Crystals that contain nickel: calculated maximum zone-centre phonon frequency without LO shift and Drude plasma energy

This table covers 17 crystals that contain nickel. The columns give maximum zone-centre phonon frequency without LO shift and Drude plasma energy, calculated with PBEsol using VASP.

```
crystal      structure  max. phonon at Γ, no LO shift (cm⁻¹)  Drude plasma energy (eV)
NiRu2         fluorite                                283.87                     7.157
NiRu2           I4/mmm                                256.75                     6.734
FeNi            P4/mmm                                300.16                     6.400
ZnNi            P4/mmm                                266.87                     6.392
AlNi              Cmcm                                409.06                     6.272
NiPd           WC type                                262.35                     6.025
Ni2SnBi          P-6m2                                248.80                     6.001
CoNiSi4         P4/mmm                                429.21                     5.668
Fe2Ni     antifluorite                                274.27                     5.366
MnNi3       Cu3Au type                                299.78                     5.254
ScNi2Si2        I4/mmm                                474.32                     5.107
TaAl3Ni2        P4/mmm                                358.12                     4.775
TaNi2Si2        I4/mmm                                562.57                     3.992
NiMo2           I4/mmm                                216.77                     3.873
InNi2Au         P4/mmm                                226.91                     3.561
Ta2Al3Ni          R-3m                                554.17                     3.457
Ti3Ni2           P-3m1                                261.89                     3.324
```

In these data, the Drude plasma energy does not follow the maximum zone-centre phonon frequency without LO shift in any clear way. For the 3 crystals that contain tantalum, the mean maximum zone-centre phonon frequency without LO shift is 491.62 cm⁻¹. For the rest it is 300.79 cm⁻¹.